For 13 crystals of space group Cmcm that contain aluminium, the volume per atom and formation energy were calculated with PBEsol using VASP. The values are given below.

| crystal | volume per atom (Å³) | formation energy (eV/atom) |
|---|---|---|
| HfAl2O5 | 11.0 | -3.2603 |
| AlFeCo2 | 11.1 | -0.3268 |
| Al4O5 | 10.3 | -2.6520 |
| NaAlF4 | 12.0 | -3.3491 |
| ZnAl2O4 | 8.7 | -2.5714 |
| Al2Cu | 14.3 | -0.0642 |
| Al3SbAs2 | 19.7 | -0.1576 |
| ZrAl | 19.2 | -0.4716 |
| Hf3AlN | 16.3 | -1.0576 |
| YVAl6 | 16.7 | -0.2222 |
| Al3Sb2As | 21.4 | -0.0712 |
| AlAs | 18.1 | -0.2344 |
| Al2SnO5 | 11.0 | -2.5461 |

A higher formation energy mostly goes together with a larger volume per atom in this table. A counterexample is given by Al2Cu and ZrAl. Although Al2Cu has the higher formation energy (-0.0642 eV/atom against -0.4716 eV/atom), a smaller volume per atom is obtained for it (14.3 Å³ against 19.2 Å³). When only the 4 crystals that contain oxygen are considered, the mean formation energy is -2.7574 eV/atom. The rest average -0.6616 eV/atom. The lowest formation energy is obtained for NaAlF4 (-3.3491 eV/atom) and the highest formation energy for Al2Cu (-0.0642 eV/atom).